# Crystals that contain thorium: volume per atom, density and Fermi velocity

The table lists volume per atom, density and Fermi velocity for 7 crystals that contain thorium. All values were calculated with LDA in VASP 6.6.1.

```
crystal          volume per atom (Å³)  density (g/cm³)  mean Fermi velocity (×10⁵ m/s)
ThGa2 (P6/mmm)                 21.109            9.741                            4.68
ThIr (Cmcm)                    22.485           15.666                            6.19
ThN (rock salt)                16.651           12.269                            7.42
ThSi (P6_3/mmc)                32.123            6.723                            2.72
ThSi2 (I4/mmm)                 19.601            8.139                            5.88
ThAl (Cmcm)                    25.404            8.466                            3.56
ThSi2 (P6/mmm)                 19.714            8.092                            5.97
```

Of all entries, ThSi has the largest volume per atom (32.123 Å³) and ThN the smallest (16.651 Å³). Where the Fermi velocity is higher, the volume per atom is usually smaller. Against this trend, the volume per atom of ThIr (22.485 Å³) is larger than that of ThSi2 (I4/mmm) (19.601 Å³), even though the Fermi velocity of ThIr (6.19 ×10⁵ m/s) is higher than that of ThSi2 (I4/mmm) (5.88 ×10⁵ m/s).